This table covers 10 films with (010) faces. The columns give work function and density of states near the Fermi level, calculated with LDA in CP2K. Before these calculations, the structures had been relaxed with r2SCAN.

```
crystal            crystal structure    film  work function (eV)  DOS within 0.2 eV of the Fermi level (states/eV per atom)
Ag3O4(010)                    P2_1/c  13.8 Å                 6.5                                                        0.6
CrB4(010)                       Pnnm  10.9 Å                 6.2                                                        0.3
NiSb2(010)                      Pnnm  12.5 Å                 4.7                                                        0.6
Al2GaInTe3Se(010)               Immm   8.8 Å                 4.7                                                        0.4
SiSn2Pb(010)                  P2_1/m   8.9 Å                 4.7                                                        0.4
CoNiGe2(010)                  Pmc2_1   5.9 Å                 4.4                                                        0.5
Ti2Mo2CN(010)                   Imm2   4.2 Å                 4.2                                                        0.8
YAl3Ni(010)                     Pnma   6.0 Å                 4.1                                                        0.7
TiAl2(010)                      Pmmn   9.4 Å                 4.0                                                        0.8
ZrNi(010)                       Cmcm  14.8 Å                 3.8                                                        0.9
```

Ag3O4(010) has the largest work function in the table, 6.5 eV. The smallest work function belongs to ZrNi(010), with 3.8 eV. Where the density of states near the Fermi level is higher, the work function is mostly smaller. Ag3O4(010) does not follow this. Its density of states near the Fermi level is higher than that of Al2GaInTe3Se(010), 0.6 states/eV per atom against 0.4 states/eV per atom. Yet its work function is larger: 6.5 eV against 4.7 eV. The crystals that contain nickel number 4. Their work function is 4.2 eV on average, against 5.0 eV for the others.